**Elastic constant C44, minimum optical phonon frequency, elastic constant C11 and shear modulus across crystals of space group P4mm**

For 12 crystals of space group P4mm I calculated the elastic constant C44, minimum optical phonon frequency, elastic constant C11 and shear modulus with MACE-MPA-0, using MACE 0.3.16, and collected the results in the table below.

```
crystal,C44 (GPa),min. optical phonon at Γ (cm⁻¹),C11 (GPa),shear modulus (GPa)
YFeBC,0.6,45.74,244,26.53
Mn2Cu2SbAs,3.1,38.00,83,14.15
Rb2Ca2SbAs,7.5,49.39,43,10.96
KTi2PC,9.3,93.15,87,18.23
BaYCuRuO5,28.8,68.21,253,45.40
InCu9SnSb,32.7,50.65,145,32.00
CaNbNO2,48.7,130.87,206,45.87
Mg2ZnCdO4,58.0,81.08,268,47.79
CoPdSiGe,69.6,122.96,166,44.33
CoNiCu2,99.4,124.94,285,71.89
TaWSi2Ge2,120.3,93.17,298,122.40
Fe2Co2Ni3Pt,125.5,113.48,279,91.01
```

The minimum optical phonon frequency ranges from 38.00 cm⁻¹ for Mn2Cu2SbAs up to 130.87 cm⁻¹ for CaNbNO2. Looking down the columns, crystals with a higher elastic constant C44 usually also show a higher minimum optical phonon frequency.

For TaWSi2Ge2 and CaNbNO2, the elastic constant C44 is 120.3 GPa and 48.7 GPa, and the minimum optical phonon frequency is 93.17 cm⁻¹ and 130.87 cm⁻¹. Here the crystal with the higher elastic constant C44 has the lower minimum optical phonon frequency, against the tendency. Splitting the table helps here: 3 crystals contain antimony, with a mean minimum optical phonon frequency of 46.01 cm⁻¹, while the others average 97.07 cm⁻¹.